This table gives the ionisation energy, minimum direct gap, mean nearest-neighbour distance and electron affinity for 8 films that contain silicon. The values come from calculations with r2SCAN, done in the unnamed plane-wave code.

| crystal | crystal structure | film | ionisation energy (eV) | minimum direct gap (eV) | mean nearest-neighbour distance (Å) | electron affinity (eV) |
|---|---|---|---|---|---|---|
| Si9Pb(11-20) | R3m | 5.9 Å | 4.074 | 0.33 | 2.3267 | 3.92 |
| SiS2(110) | I-42d | 7.8 Å | 7.014 | 2.75 | 2.0644 | 4.29 |
| MgSiN2(11-20) | P3m1 | 9.3 Å | 4.820 | 2.16 | 1.7600 | 2.66 |
| WMoSi2C4(11-20) | P3m1 | 4.6 Å | 4.892 | 0.36 | 1.8708 | 4.60 |
| Mg4SiGe(101) | P4/mmm | 3.6 Å | 3.617 | 1.12 | 2.7003 | 2.54 |
| SiO2(001) | P4_12_12 | 10.6 Å | 8.357 | 4.45 | 1.5866 | 3.94 |
| Mg2Si(311) | antifluorite | 11.4 Å | 3.709 | 0.21 | 2.5948 | 3.51 |
| Al2SiGeO7(010) | Cm | 3.9 Å | 5.960 | 1.85 | 1.7452 | 4.11 |

Crystals with a higher ionisation energy mostly have a smaller mean nearest-neighbour distance. There are exceptions. The tendency fails for SiS2(110) and MgSiN2(11-20). Of the two, SiS2(110) has the higher ionisation energy, with 7.014 eV against 4.820 eV. But the mean nearest-neighbour distance of SiS2(110) is larger: 2.0644 Å against 1.7600 Å. The mean nearest-neighbour distance ranges from 1.5866 Å for SiO2(001) to 2.7003 Å for Mg4SiGe(101).